This table holds 10 crystals that contain tin. Each row gives the volume per atom, Young's modulus and maximum zone-centre phonon frequency without LO shift, calculated with PBEsol in the unnamed code.

| crystal | volume per atom (Å³) | Young's modulus (GPa) | max. phonon at Γ, no LO shift (cm⁻¹) |
|---|---|---|---|
| Si3Ge2SnN8 (C2/m) | 9.6 | 451.0 | 859.8 |
| MoSiSn (P3_212) | 16.2 | 245.8 | 334.4 |
| SnC (zinc blende) | 15.9 | 215.8 | 554.5 |
| ZnSnO3 (R3c) | 11.3 | 201.5 | 668.6 |
| Nb4Sn3 (I4/mmm) | 19.2 | 194.0 | 222.1 |
| GeSnS2 (R-3m) | 21.3 | 102.2 | 230.6 |
| SnPb6Se7 (R-3m) | 28.1 | 77.1 | 152.8 |
| HfSnS4 (P2_1/m) | 20.3 | 64.4 | 331.3 |
| CaCdSnH2 (P3m1) | 17.2 | 50.8 | 1278.6 |
| PtSnTe4 (Imma) | 30.3 | 33.6 | 176.9 |

- Crystals with a higher maximum zone-centre phonon frequency without LO shift mostly have a smaller volume per atom.
- SnC has a maximum zone-centre phonon frequency without LO shift of 554.5 cm⁻¹ and a volume per atom of 15.9 Å³. CaCdSnH2 has a higher maximum zone-centre phonon frequency without LO shift, 1278.6 cm⁻¹. Its volume per atom, 17.2 Å³, is nonetheless larger. This pair goes against the trend.
- The maximum zone-centre phonon frequency without LO shift ranges from 152.8 cm⁻¹ for SnPb6Se7 to 1278.6 cm⁻¹ for CaCdSnH2.